## Overview of maximum atomic spin moment and maximum gap near the Fermi level for point defects in crystals that contain nitrogen

This page gives calculated maximum atomic spin moment and maximum gap near the Fermi level for 7 point defects in crystals that contain nitrogen. The calculations were done in GPAW 26.7.0 at the PBEsol+D3 level. The structures used here come from an earlier relaxation with PBEsol.

\begin{tabular}{lrrrr}
\hline
crystal & crystal structure & defect & max. spin moment of an atom (μB) & max. gap near the Fermi level (eV) \\
\hline
Si5GeN8 & Pm & C-doped, cell of 28 atoms & 0.22 & 2.94 \\
MgGeN2 & R3m & N interstitial, cell of 29 atoms & 0.14 & 0.34 \\
GaAlN2 & R-3m & N interstitial, cell of 33 atoms & 0.09 & 1.50 \\
ZnSiN2 & R3m & N vacancy (next to 1 Si), cell of 27 atoms & 0.14 & 1.13 \\
GaAl3N4 & P-43m & Pb-doped, cell of 32 atoms & 0.12 & 1.94 \\
AlBN2 & P-4m2 & Al vacancy, cell of 63 atoms & 0.09 & 2.35 \\
Al2Ga3InN6 & Cm & Al vacancy (site 2 of 2), cell of 35 atoms & 0.24 & 1.19 \\
\hline
\end{tabular}

Of all crystals in the table, C-doped Si5GeN8 has the largest maximum gap near the Fermi level (2.94 eV) and the N interstitial in MgGeN2 the smallest maximum gap near the Fermi level (0.34 eV). In this table the maximum atomic spin moment and the maximum gap near the Fermi level do not seem to be related in any clear way.